Distance to the site's neighbours, change in volume per atom and density of states near the Fermi level for point defects in crystals that contain oxygen

For 9 point defects in crystals that contain oxygen, I calculated the distance to the site's neighbours, change in volume per atom and density of states near the Fermi level with PBEsol, using VASP. The values are collected below.

| crystal | crystal structure | defect | mean distance to neighbours (Å) | change in volume (%) | DOS within 0.4 eV of the Fermi level (states/eV per atom) |
|---|---|---|---|---|---|
| CaCuO2 | P4/mmm | Sb-doped, cell of 32 atoms | 2.494 | 1.933 | 0.18 |
| Ti3NbO8 | Cmmm | In-doped, cell of 24 atoms | 2.135 | 2.760 | 0.39 |
| CrO2 | P4_2/mnm | Sc-doped, cell of 24 atoms | 2.044 | 2.931 | 0.37 |
| Sr2RuSnO6 | I4/m | Pb-doped, cell of 40 atoms | 2.213 | 2.042 | 0.34 |
| Zr3O | R-3c | Se-doped, cell of 32 atoms | 2.520 | 3.556 | 0.66 |
| AlFe2O4 | spinel | Sn-doped, cell of 28 atoms | 1.976 | 3.251 | 0.44 |
| MgCu2O3 | Pmmn | 8.33% N | 2.050 | −0.665 | 0.35 |
| CoPdO2 | R-3m | 25% Cu | 1.918 | −1.025 | 0.35 |
| Ba2ZrTaO6 | P4/mmm | Na-doped, cell of 30 atoms | 2.932 | −1.119 | 0.16 |

The highest density of states near the Fermi level in the table belongs to Se-doped Zr3O (0.66 states/eV per atom), and the lowest to Na-doped Ba2ZrTaO6 (0.16 states/eV per atom). Crystals with a higher density of states near the Fermi level tend to have a larger change in volume per atom as well, although the trend is not strict. This does not hold for CoPdO2 with 25% Cu and Sb-doped CaCuO2. Although the density of states near the Fermi level of CoPdO2 with 25% Cu is higher (0.35 states/eV per atom compared with 0.18 states/eV per atom), its change in volume per atom is smaller (−1.025 % compared with 1.933 %).